Computed mean nearest-neighbour distance and band gap of crystals of space group Cm that contain sulfur

Here you find 12 crystals of space group Cm that contain sulfur. For each of them, the mean nearest-neighbour distance and band gap were calculated with PBE in GPAW 26.7.0, and the table shows the results.

```
crystal	mean nearest-neighbour distance (Å)	band gap (eV)
Cu2SnS3	2.333	0.000
ZnFeSeS	2.354	0.000
SnPbTeS	2.928	0.292
Cu2AgTeS3Cl	2.363	0.821
Ge2As2Te4S	2.598	0.168
Ge4SnTe4S	2.761	0.390
AlGa3S6	2.340	1.130
Mg3Cd3Se4S2	2.541	1.501
Cu2AuAsSe3S	2.380	0.000
Li3PSe3S	2.283	1.996
Cd4SeS3	2.576	0.878
CuAgGeS3	2.314	0.000
```

For these crystals, knowing the mean nearest-neighbour distance tells you little about the band gap. On average, the band gap is 0.205 eV for the 4 crystals that contain copper. For the remaining crystals it is 0.794 eV.

Calculations of this kind do not tell us whether all of these crystals can be made. Some of them exist only on paper.